Maximum atomic spin moment, maximum gap near the Fermi level and change in volume per atom of point defects in crystals that contain manganese

What follows are calculated maximum atomic spin moment, maximum gap near the Fermi level and change in volume per atom for 9 point defects in crystals that contain manganese. I did the calculations in VASP 6.6.1 at the PBEsol level.

| crystal | crystal structure | defect | max. spin moment of an atom (μB) | max. gap near the Fermi level (eV) | change in volume (%) |
|---|---|---|---|---|---|
| Li3MnO2F2 | Cmmm | Ni-doped, cell of 32 atoms | 3.48 | 0.3 | -1.268 |
| K2MnS2 | Ibam | 12.5% Br | 4.10 | 0.6 | 0.426 |
| TiMnO3 | R3c | Bi-doped, cell of 40 atoms | 4.20 | 0.5 | 3.104 |
| MnCr2O4 | I4_1md | S-doped, cell of 28 atoms | 4.22 | 0.8 | 2.798 |
| Mg3MnO4 | Pm-3m | Cr-doped, cell of 32 atoms | 4.25 | 1.0 | -0.349 |
| MnWO4 | P2/c | Mo-doped, cell of 24 atoms | 4.27 | 0.2 | -0.751 |
| Ca3MnO4 | C2/m | 8.33% Sc, +0.5% biaxial strain in the (010) plane | 4.31 | 0.8 | -1.017 |
| Cs2MnCl4 | I4/mmm | Cu-doped, cell of 28 atoms | 4.32 | 1.4 | -0.457 |
| KMnF3 | cubic perovskite | Cu-doped, cell of 40 atoms | 4.47 | 1.8 | -1.620 |

As far as I can see, maximum gap near the Fermi level and maximum atomic spin moment tend to rise together here. I'd point out K2MnS2 with 12.5% Br and Mo-doped MnWO4 as a counterexample. K2MnS2 with 12.5% Br has a maximum gap near the Fermi level of 0.6 eV and Mo-doped MnWO4 one of 0.2 eV, while their maximum atomic spin moments are 4.10 μB and 4.27 μB, so the maximum atomic spin moment of K2MnS2 with 12.5% Br is smaller. Of all the crystals here, Cu-doped KMnF3 has the largest maximum atomic spin moment, 4.47 μB, and Ni-doped Li3MnO2F2 the smallest maximum atomic spin moment, 3.48 μB.